Using MACE 0.3.16 at the MACE-MPA-0 level, we obtain the mean nearest-neighbour distance and surface energy for 14 films with (10-10) faces. The table below summarizes them.

```
crystal          crystal structure    film  mean nearest-neighbour distance (Å)  surface energy (J/m²)
LiAlO2(10-10)                 R-3m   8.2 Å                                1.891                   3.13
MgO(10-10)                P6_3/mmc  18.3 Å                                2.007                   1.02
TaCrC2(10-10)                 R-3m   4.4 Å                                2.010                   2.74
VN(10-10)                NiAs type   9.5 Å                                2.018                   1.20
NbMnC2(10-10)             P6_3/mmc   4.9 Å                                2.034                   1.56
ZrTaC2(10-10)                 R-3m   3.7 Å                                2.152                   2.83
ZrHf2CN2(10-10)              P-3m1   8.4 Å                                2.154                   2.70
NiS(10-10)               NiAs type  11.8 Å                                2.346                   0.53
TiCoSi(10-10)                P-62m  20.9 Å                                2.411                   2.71
VPtSi(10-10)              P6_3/mmc   3.6 Å                                2.482                   1.58
Zn2Ag(10-10)              P6_3/mmc  13.1 Å                                2.638                   0.74
MnSb(10-10)              NiAs type   3.4 Å                                2.716                   0.65
ScTe(10-10)              NiAs type   7.0 Å                                2.898                   0.55
Pb(10-10)                      hcp  12.0 Å                                3.435                   0.27
```

LiAlO2(10-10) shows the highest surface energy in the table (3.13 J/m²), while Pb(10-10) shows the lowest (0.27 J/m²). Crystals with a higher surface energy mostly have a smaller mean nearest-neighbour distance. Compare TiCoSi(10-10) with MgO(10-10). The surface energy of TiCoSi(10-10) is higher (2.71 J/m² against 1.02 J/m²), while its mean nearest-neighbour distance is larger (2.411 Å against 2.007 Å). Averaged over the 4 crystals that contain carbon, the surface energy is 2.46 J/m². For the rest of the table it is 1.24 J/m².